We have now calculated the mean nearest-neighbour distance and Young's modulus for 8 crystals of space group P3m1, using PET-OMat-S in UPET 0.3.1, and the results are collected in the table.

```
crystal	mean nearest-neighbour distance (Å)	Young's modulus (GPa)
Pb3TeSeS	3.0922	54.9
MnZnCd2O4	2.1028	68.6
AlGaBiSb	2.7281	58.9
HfTaVN3	2.1658	286.9
B2AsN	1.7354	199.8
Ga8Sb7P	2.5948	71.9
MnFePb4Te2Se4	2.9290	50.8
In2Pd2Bi	2.8035	53.1
```

The Young's modulus ranges from 50.8 GPa for MnFePb4Te2Se4 up to 286.9 GPa for HfTaVN3. As a rough rule here, the higher the Young's modulus, the smaller the mean nearest-neighbour distance. A case that breaks the pattern is Pb3TeSeS next to MnFePb4Te2Se4. Its Young's modulus is higher, 54.9 GPa compared with 50.8 GPa, and still its mean nearest-neighbour distance is larger, 3.0922 Å compared with 2.9290 Å. Whether all of these crystals can be made is not something these calculations tell us, and some are known only on paper.